Calculated volume per atom, minimum direct gap and elastic constant C12 of crystals that contain sulfur

Below are calculated values for 10 crystals that contain sulfur. The table gives the volume per atom, minimum direct gap and elastic constant C12, computed with WC in SIESTA.

```
crystal	structure	volume per atom (Å³)	minimum direct gap (eV)	C12 (GPa)
MgS	wurtzite	23.07	3.3	48.81
CsLi3S2	P-3m1	31.29	2.9	8.17
RbYS2	R-3m	26.60	2.8	24.87
ZnS	P4_2/mnm	20.73	2.4	74.21
Cu2S	Pn-3m	19.57	1.5	75.33
ZnCd3S4	P-43m	23.50	1.3	60.13
CdS	wurtzite	24.48	1.3	60.95
CuAsS2	P3m1	18.11	0.8	56.76
Pb3Te2S	P-3m1	31.13	0.6	25.62
Cd3TeS2	I-4m2	27.84	0.6	35.45
```

The volume per atom and the elastic constant C12 tend to move in opposite directions. A larger volume per atom usually comes with a lower elastic constant C12. Compare ZnS with CuAsS2. The volume per atom is 20.73 Å³ for ZnS and 18.11 Å³ for CuAsS2. The elastic constant C12 is 74.21 GPa for ZnS and 56.76 GPa for CuAsS2, so it is higher for the crystal with the larger volume per atom. The highest elastic constant C12 belongs to Cu2S, at 75.33 GPa. The lowest belongs to CsLi3S2, at 8.17 GPa.